For 17 crystals that contain sulfur, we calculated the volume per atom and Young's modulus with Stillinger-Weber in LAMMPS, and the results are collected below.

| crystal | structure | volume per atom (Å³) | Young's modulus (GPa) |
|---|---|---|---|
| ZnCd3SeS3 | Cm | 24.23 | 95.6 |
| Zn5Cd3Se3S5 | Cm | 22.72 | 89.1 |
| Cd2HgS3 | P3m1 | 24.93 | 89.0 |
| ZnCd4Se3S2 | Imm2 | 25.47 | 87.7 |
| Zn4CdSe3S2 | R3m | 22.62 | 87.3 |
| CdHgS2 | P-4m2 | 24.98 | 83.2 |
| Zn6Te4SeS | C2 | 25.96 | 77.0 |
| CdHg2S3 | C222 | 25.03 | 76.9 |
| CdHg2S3 | Cm | 25.03 | 76.9 |
| Cd2HgTeS2 | P3m1 | 27.47 | 67.2 |
| Cd8Te3Se4S | R3m | 29.55 | 66.9 |
| CdHg2Se2S | Cmc2_1 | 26.97 | 64.4 |
| Cd6Te3Se2S | Pm | 30.16 | 64.0 |
| Hg6TeS5 | P31m | 26.36 | 59.3 |
| Cd8Te6SeS | Cm | 31.91 | 58.2 |
| Hg6TeS5 | P3m1 | 26.31 | 56.3 |
| Hg4TeSe2S | P-42m | 28.65 | 49.4 |

A higher Young's modulus tends to go with a smaller volume per atom, although not in every case. Comparing Cd8Te3Se4S and Hg6TeS5 (P3m1) shows an exception. The Young's modulus is higher for Cd8Te3Se4S (66.9 GPa) than for Hg6TeS5 (P3m1) (56.3 GPa). The volume per atom, however, is larger for Cd8Te3Se4S (29.55 Å³) than for Hg6TeS5 (P3m1) (26.31 Å³). Cd8Te6SeS has the largest volume per atom in the table, at 31.91 Å³, while Zn4CdSe3S2 has the smallest volume per atom, at 22.62 Å³.